Shear modulus, density and elastic constant C12 of crystals of space group I422

Calculated with MACE-MPA-0 in MACE 0.3.16: shear modulus, density and elastic constant C12 of 11 crystals of space group I422.

| crystal | shear modulus (GPa) | density (g/cm³) | C12 (GPa) |
|---|---|---|---|
| MnFeGe4 | 47.85 | 7.39 | 43.40 |
| SrCaO4 | 31.59 | 4.05 | 124.66 |
| Zr4CoAu | 24.10 | 8.57 | 126.95 |
| In4NiCu | 23.83 | 8.30 | 55.16 |
| BaSrO4 | 23.23 | 5.12 | 102.09 |
| Zr4CoCu | 22.30 | 7.16 | 116.73 |
| Zr4CoHg | 20.05 | 8.41 | 117.35 |
| Zr4CoAg | 16.93 | 7.35 | 116.01 |
| NiAuPb4 | 14.02 | 12.22 | 50.80 |
| In4CuAu | 13.02 | 9.17 | 49.93 |
| Na4MgAu | 7.06 | 2.98 | 13.96 |

Of all entries, NiAuPb4 shows the highest density (12.22 g/cm³) and Na4MgAu the lowest (2.98 g/cm³). No clear link between density and shear modulus appears here.

MnFeGe4 and Zr4CoAg have nearly the same density, 7.39 g/cm³ and 7.35 g/cm³. Their shear modulus differs clearly: 47.85 GPa against 16.93 GPa. Zr4CoCu 7.16 g/cm³, Zr4CoAg 7.35 g/cm³, Zr4CoAu 8.57 g/cm³. Down the group, the density rises at each step.